Calculated lattice parameter c, elastic constant C13, Poisson's ratio and estimated Vickers hardness of 10 crystals with the wurtzite structure. Method PET-MAD-S 1.6, program UPET.

```
crystal	c (Å)	C13 (GPa)	Poisson's ratio	estimated Vickers hardness (GPa)
InAs	7.0862	30.9	0.29	4.05
GaSb	7.1410	19.3	0.24	4.79
SiGe	6.4784	33.4	0.25	7.40
GeSn	7.1378	23.8	0.27	4.15
GaN	5.1860	92.0	0.26	16.52
AlAs	6.5979	31.1	0.26	6.00
InN	5.7100	91.6	0.33	8.24
SiC	5.0530	55.5	0.17	25.90
BP	5.2980	30.9	0.14	23.90
GaP	6.3414	32.5	0.24	7.60
```

Crystals with a higher elastic constant C13 mostly have a smaller lattice parameter c. Against the trend, SiGe has a higher elastic constant C13 than BP, 33.4 GPa against 30.9 GPa, while its lattice parameter c of 6.4784 Å is larger than the 5.2980 Å of BP. The highest elastic constant C13 belongs to GaN at 92.0 GPa, the lowest elastic constant C13 to GaSb at 19.3 GPa.